**Computed lattice parameter a and density of crystals of space group Fm-3m that contain iridium**

Calculations with SevenNet-l3i5 in SevenNet 0.13.0 yield the lattice parameter a and density for 7 crystals of space group Fm-3m that contain iridium. These values make up the table. No calculation enters the mean atomic mass. It is derived from the formula of each crystal.

| crystal | mean atomic mass (u) | a (Å) | density (g/cm³) |
|---|---|---|---|
| TiIr7 | 174 | 7.73 | 20.06 |
| Mn6CoIrN2 | 61 | 7.64 | 9.06 |
| Mn6NiIrN2 | 61 | 7.73 | 8.75 |
| SrIrPb2O6 | 79 | 8.53 | 8.45 |
| Tl3IrF6 | 92 | 9.32 | 7.54 |
| Sr2MgIrO6 | 49 | 7.97 | 6.40 |
| KNa2IrF6 | 39 | 8.94 | 3.64 |

Where the density is higher, the lattice parameter a is usually smaller. The tendency does not hold for TiIr7 and Mn6CoIrN2. Although the density is higher for TiIr7, at 20.06 g/cm³ compared with 9.06 g/cm³, its lattice parameter a of 7.73 Å is larger than the 7.64 Å of Mn6CoIrN2. Among these crystals, Tl3IrF6 reaches the largest lattice parameter a. The crystal with the smallest lattice parameter a is Mn6CoIrN2.